Results for sheets that contain selenium: electron affinity and ionisation energy

The table lists electron affinity and ionisation energy for 7 sheets that contain selenium, calculated with PBE+D4 in VASP. The crystal structures come from an earlier relaxation with PBE+D3(BJ).

```
crystal            form  electron affinity (eV)  ionisation energy (eV)
Bi2Te2Se       3 layers                    4.63                     5.0
In3Se2S        2 layers                    4.58                     5.8
As2Se3         4 layers                    4.47                     5.1
BiSbSe2I2      2 layers                    4.29                     5.7
Sb2Se3         2 layers                    4.22                     5.0
GaSe           2 layers                    3.98                     5.5
P2Se3      single layer                    3.63                     5.4
```

No clear trend links ionisation energy to electron affinity in this table. Of all entries, Bi2Te2Se has the largest electron affinity, 4.63 eV, and P2Se3 the smallest, 3.63 eV.